### Computed maximum zone-centre phonon frequency without LO shift, lattice parameter c, band gap and formation energy for crystals of space group Pmm2 that contain lead

Using LDA as implemented in CP2K, we computed the maximum zone-centre phonon frequency without LO shift, lattice parameter c, band gap and formation energy of 6 crystals of space group Pmm2 that contain lead. The table below summarizes these values.

```
crystal    max. phonon at Γ, no LO shift (cm⁻¹)   c (Å)  band gap (eV)  formation energy (eV/atom)
SiGe2Pb                                     353  5.8499          0.000                        0.20
HgPb3Te3S                                   222  4.5727          0.232                       -0.31
CdPbSeS                                     244  6.3453          0.546                       -0.38
SnPbSeS                                     137  4.2132          0.000                       -0.48
TiSnPb2O6                                   719  4.1246          2.145                       -2.06
ZrTiPb2O6                                   741  4.2110          2.187                       -2.65
```

Among these crystals, CdPbSeS has the largest lattice parameter c at 6.3453 Å, while TiSnPb2O6 has the smallest at 4.1246 Å. Crystals with a higher formation energy tend to have a larger lattice parameter c as well. Compare SiGe2Pb with CdPbSeS. The formation energy is higher for SiGe2Pb (0.20 eV/atom against -0.38 eV/atom), but the lattice parameter c of SiGe2Pb is smaller (5.8499 Å against 6.3453 Å).